For 10 crystals of space group Cm, the effective hole mass and band gap were calculated with PBEsol in VASP 6.6.1 and are given in the table. Unlike the other columns, the mean atomic mass needs no calculation beyond the formula. Some of these crystals exist only on paper. Calculations of this kind cannot tell which ones can be made.

| crystal | hole mass (mₑ) | mean atomic mass (u) | band gap (eV) |
|---|---|---|---|
| Al7BN8 | 0.818 | 19.48 | 4.051 |
| Zn4Pb4SeS7 | 0.684 | 87.11 | 1.715 |
| Mg2GeSnO4 | 0.640 | 37.99 | 1.666 |
| Al3In2P4N | 0.427 | 44.85 | 0.618 |
| Sc2Sb2Te3S3 | 0.258 | 81.24 | 0.977 |
| Al7GaSb4As4 | 0.192 | 65.33 | 0.427 |
| ZnCd2Te3 | 0.155 | 112.17 | 0.721 |
| Cd7HgSe8 | 0.112 | 101.20 | 0.312 |
| CsAuBr2Cl | 0.107 | 105.03 | 0.307 |
| K2Ge2I3Br3 | 0.074 | 84.39 | 0.591 |

Of all entries, Al7BN8 has the largest band gap, at 4.051 eV, and CsAuBr2Cl the smallest, at 0.307 eV. The tendency is clear but not strict: a larger effective hole mass usually means a larger band gap. Cd7HgSe8 and K2Ge2I3Br3 do not fit. The effective hole mass is larger for Cd7HgSe8 (0.112 mₑ against 0.074 mₑ), while the band gap of Cd7HgSe8 is smaller (0.312 eV against 0.591 eV).